Below are calculated ionisation energy and energy above the bulk for 7 sheets that contain selenium. The calculations used rev-vdW-DF2 and ran in VASP 6.6.1.

```
crystal            form  ionisation energy (eV)  energy above the bulk (J/m²)
ZrSeS          4 layers                   5.988                          0.35
HfTiSe2S2  single layer                   5.662                          0.34
Sb4Te3Se3      2 layers                   5.157                          0.36
Sb4Te5Se   single layer                   5.136                          0.36
PbBi2Se4   single layer                   6.147                          0.32
MoSe2          4 layers                   5.243                          0.37
InSe           2 layers                   5.824                          0.25
```

At the top for ionisation energy stands PbBi2Se4, with 6.147 eV. At the bottom stands Sb4Te5Se, with 5.136 eV. There is a clear trend. A higher energy above the bulk tends to come with a lower ionisation energy. A few crystals may break it. MoSe2 and Sb4Te5Se go against the trend. The energy above the bulk is 0.37 J/m² for MoSe2 and 0.36 J/m² for Sb4Te5Se. But the ionisation energy is 5.243 eV for MoSe2 and 5.136 eV for Sb4Te5Se, so it is higher for MoSe2.